## Results for crystals of three elements: density, formation energy and volume per atom

The following 8 crystals of three elements were calculated with LDA. The program was SIESTA 5.4.2. The table shows their density, formation energy and volume per atom. One column differs in kind. The mean atomic mass follows from the formula and is not a calculated result.

```
crystal          structure  density (g/cm³)  formation energy (eV/atom)  mean atomic mass (u)  volume per atom (Å³)
InBiTe3                R3m             7.44                       -0.24                   141                 31.53
Ta2NbGe6              C222            10.53                       -0.33                    99                 15.61
TaW7N8                Fmm2            16.39                       -0.86                    99                 10.01
ZrTe2S              P2_1/m             6.40                       -0.99                    95                 24.57
SnPbO3    cubic perovskite             9.28                       -1.64                    75                 13.38
BeHgS2              P6_3mc             6.07                       -0.55                    68                 18.73
Cd2SnO4               Pbam             7.79                       -1.66                    58                 12.41
InB4As5                R3m             5.49                        0.07                    53                 16.12
```

The volume per atom spans a range from 10.01 Å³ for TaW7N8 to 31.53 Å³ for InBiTe3. Crystals with a larger volume per atom tend to have a lower density. The rule is not strict. Compare InBiTe3 and InB4As5. The volume per atom of InBiTe3 is larger, at 31.53 Å³ against 16.12 Å³. Yet its density is higher: 7.44 g/cm³ against 5.49 g/cm³. For InBiTe3, the mean atomic mass is 141 u. For InB4As5, it is 53 u. This difference outweighs the larger volume per atom of InBiTe3. As a result, InBiTe3 is the denser crystal.